**Effective electron mass, effective hole mass and electronic permittivity for a set of crystals of three elements**

The effective electron mass, effective hole mass and electronic permittivity of 6 crystals of three elements were calculated with VASP at the AM05 level and are collected in the table.

```
crystal                electron mass (mₑ)  hole mass (mₑ)  electronic relative permittivity
Be4Se3O (P-43m)                     0.377            0.46                             6.121
AlBN2 (P3m1)                        0.492            0.84                             4.918
HfGeO4 (I-4m2)                      0.530            3.71                             4.200
Sr2SiO4 (I4/mmm)                    0.532            1.15                             3.816
HfPdGe (half-Heusler)               0.641            0.45                            18.380
TiPdGe (half-Heusler)               1.135            0.84                            21.555
```

TiPdGe has the highest electronic permittivity in the table (21.555), and Sr2SiO4 the lowest electronic permittivity (3.816). On the whole, the electronic permittivity is lower where the effective hole mass is larger. Not every pair fits. TiPdGe has an effective hole mass of 0.84 mₑ and Be4Se3O one of 0.46 mₑ, yet the electronic permittivity of TiPdGe (21.555) is higher than that of Be4Se3O (6.121).